We calculated the surface energy, band gap, mean nearest-neighbour distance and density of states near the Fermi level of 7 films that contain arsenic with PBEsol, using the unnamed code, and the results are collected in the following table.

| crystal | crystal structure | film | surface energy (J/m²) | band gap (eV) | mean nearest-neighbour distance (Å) | DOS within 0.2 eV of the Fermi level (states/eV per atom) |
|---|---|---|---|---|---|---|
| Ni2SbAs(11-20) | P-6m2 | 3.8 Å | 0.8 | 0.0 | 2.34 | 0.52 |
| ZrNi4As2(001) | P4_2/mnm | 7.4 Å | 1.9 | 0.0 | 2.37 | 0.82 |
| KFe2As2(101) | I4/mmm | 7.1 Å | 1.1 | 0.0 | 2.49 | 0.79 |
| Nb4As3P(010) | Cm | 8.5 Å | 2.7 | 0.0 | 2.51 | 0.67 |
| MoAs2(010) | C2/m | 9.8 Å | 1.6 | 0.0 | 2.53 | 0.54 |
| Ta5As4(110) | I4/m | 20.8 Å | 1.2 | 0.0 | 2.62 | 0.40 |
| La2Al2GaAs(010) | Imm2 | 4.3 Å | 1.1 | 0.0 | 2.68 | 0.79 |

We find no systematic dependence of the mean nearest-neighbour distance on the density of states near the Fermi level among these crystals. The mean nearest-neighbour distance is largest for La2Al2GaAs(010) (2.68 Å) and smallest for Ni2SbAs(11-20) (2.34 Å).